We calculated the density and Young's modulus of 9 crystals of three elements with CHGNet 0.3.0, using the chgnet package, and collect the results here. The mean atomic mass is included for reference and follows from the formula, not from any calculation.

\begin{tabular}{lrrr}
\hline
crystal & mean atomic mass (u) & density (g/cm³) & Young's modulus (GPa) \\
\hline
Y2AlN3 (Immm) & 41.1 & 5.286 & 190.1 \\
TaV3O10 (P1) & 35.3 & 5.133 & 90.6 \\
NiCu5O8 (R-3m) & 36.0 & 5.851 & 79.1 \\
Mg3CdO4 (Pm) & 31.2 & 3.846 & 74.0 \\
MnCO3 (R-3c) & 23.0 & 3.518 & 53.0 \\
ZnGeP2 (I-42d) & 50.0 & 4.045 & 25.6 \\
LiZnAs (half-Heusler) & 49.1 & 4.579 & 17.7 \\
MgHgSe2 (P-4m2) & 95.7 & 5.486 & 16.9 \\
InCuTe2 (I-42d) & 108.4 & 5.773 & 4.9 \\
\hline
\end{tabular}

In general, crystals with a higher mean atomic mass have a lower Young's modulus, although the relation is only approximate. One exception is Y2AlN3, with a mean atomic mass of 41.1 u and a Young's modulus of 190.1 GPa, compared with MnCO3, with a mean atomic mass of 23.0 u and a Young's modulus of 53.0 GPa. Its mean atomic mass is higher, but its Young's modulus is higher. The Young's modulus spans from 4.9 GPa for InCuTe2 to 190.1 GPa for Y2AlN3.